Data on work function and mean nearest-neighbour distance for films with (10-10) faces that contain nitrogen

Calculations with PBEsol in Quantum ESPRESSO 7.5 gave the work function and mean nearest-neighbour distance shown here for 13 films with (10-10) faces that contain nitrogen.

```
crystal,crystal structure,film,work function (eV),mean nearest-neighbour distance (Å)
Ta2WN3(10-10),P-62m,13.4 Å,4.6,2.023
Nb2CN(10-10),P-3m1,10.4 Å,3.6,2.155
Ta2NbPN2(10-10),–,"9 Å, P at the surface",5.0,2.154
VMoN2(10-10),P-3m1,4.8 Å,4.7,2.008
Zr2AlN(10-10),P6_3/mmc,11.2 Å,3.9,2.375
Ta2NbN3(10-10),–,"9 Å, N at the surface",4.7,2.031
GaInN2(10-10),R-3m,3.6 Å,5.4,2.035
Nb6C5N(10-10),P-31m,9.2 Å,4.2,2.143
Zr2TiN3(10-10),P-3m1,5.5 Å,3.6,2.029
Zr2HfCN2(10-10),P-3m1,8.4 Å,3.7,2.137
ZrNb3N4(10-10),–,"10 Å, Zr at the surface",3.5,2.166
Zr4AsN3(10-10),–,"11 Å, As at the surface",4.9,2.338
TaMoN2(10-10),P-3m1,7.4 Å,4.5,2.121
```

Across the table, the work function ranges from 3.5 eV for ZrNb3N4(10-10) to 5.4 eV for GaInN2(10-10). Between mean nearest-neighbour distance and work function there is no evident correlation here. Although Ta2WN3(10-10) and Zr2TiN3(10-10) are close in mean nearest-neighbour distance, at 2.023 Å and 2.029 Å, they differ clearly in work function, at 4.6 eV and 3.6 eV.